Calculated elastic constant C44, density, mean nearest-neighbour distance and maximum zone-centre phonon frequency without LO shift of crystals that contain phosphorus

Below, 15 crystals that contain phosphorus are compared by their elastic constant C44, density, mean nearest-neighbour distance and maximum zone-centre phonon frequency without LO shift, each calculated with PBE+D3(BJ) as implemented in GPAW.

```
crystal      structure  C44 (GPa)  density (g/cm³)  mean nearest-neighbour distance (Å)  max. phonon at Γ, no LO shift (cm⁻¹)
GaB3P4           P-43m      127.3            3.451                               2.0450                                711.42
AlP        zinc blende       61.6            2.369                               2.3629                                442.90
GaP        zinc blende       64.5            4.047                               2.3762                                366.61
Al3AsP2          I-4m2       58.2            2.856                               2.3836                                444.85
Al3As2P           P3m1       37.2            3.301                               2.4077                                434.60
Al2GaAs2P        I-4m2       55.5            3.823                               2.4171                                419.58
Mg2PCl             R3m       11.2            1.962                               2.4505                                406.23
CuAsPCl           P3m1       13.8            4.661                               2.4662                                360.64
Mg2PBr             R3m        8.1            2.501                               2.4825                                409.41
TiPBr             P3m1       14.2            4.235                               2.4846                                389.97
Mg2PI              R3m        5.5            2.951                               2.5341                                412.70
InP        zinc blende       43.0            4.749                               2.5487                                298.16
MgCdPI            P3m1        1.2            4.024                               2.5583                                400.21
In3AsP2          I-4m2       39.9            5.052                               2.5678                                318.58
ZrPCl             P3m1       10.2            3.833                               2.5715                                357.58
```

Looking down the table, the crystals with a higher elastic constant C44 mostly show a smaller mean nearest-neighbour distance. Not every crystal follows this pattern. Compare InP and Mg2PCl, whose elastic constant C44 values are 43.0 GPa and 11.2 GPa, respectively. Although the elastic constant C44 of InP is higher, its mean nearest-neighbour distance (2.5487 Å) is larger than that of Mg2PCl (2.4505 Å).